# Crystals that contain selenium: mean nearest-neighbour distance and lattice thermal conductivity at 300 K

UPET 0.3.1 was used to calculate mean nearest-neighbour distance and lattice thermal conductivity at 300 K at the PET-OMat-S level for 11 crystals that contain selenium, and the table reports the values obtained. The column for mean atomic mass is derived from the composition alone.

```
crystal           mean atomic mass (u)  mean nearest-neighbour distance (Å)  lattice thermal conductivity at 300 K (W/(m K))
KYSe2 (R-3m)                        71                                3.005                                              3.8
Cd4Te3Se (P-43m)                   114                                2.776                                              4.1
ZrHf3Se8 (P2/m)                    105                                2.641                                              1.9
Cd5TeSeS3 (R3m)                     86                                2.615                                              3.1
Cd2SeS (P3m1)                       84                                2.602                                              9.4
Cd4SeS3 (P-43m)                     78                                2.590                                             11.0
Li4SeS (P4/mmm)                     23                                2.513                                              6.7
Zn3TeSeS (Imm2)                     72                                2.476                                              9.1
FeSe2 (Pnnm)                        71                                2.363                                             26.6
FeSeS (P2/m)                        56                                2.290                                             20.5
CuBSe2 (I-42d)                      58                                2.175                                              5.0
```

Of all entries, FeSe2 has the highest lattice thermal conductivity at 300 K, 26.6 W/(m K), and ZrHf3Se8 the lowest, 1.9 W/(m K). Mean nearest-neighbour distance and lattice thermal conductivity at 300 K tend to move in opposite directions in this table. Compare Cd4SeS3 (mean nearest-neighbour distance 2.590 Å, lattice thermal conductivity at 300 K 11.0 W/(m K)) with CuBSe2 (mean nearest-neighbour distance 2.175 Å, lattice thermal conductivity at 300 K 5.0 W/(m K)). Here the crystal with the larger mean nearest-neighbour distance has the higher lattice thermal conductivity at 300 K. KYSe2 and ZrHf3Se8 also run counter to the tendency. Of the two, KYSe2 has the larger mean nearest-neighbour distance (3.005 Å versus 2.641 Å), while its lattice thermal conductivity at 300 K is higher (3.8 W/(m K) versus 1.9 W/(m K)).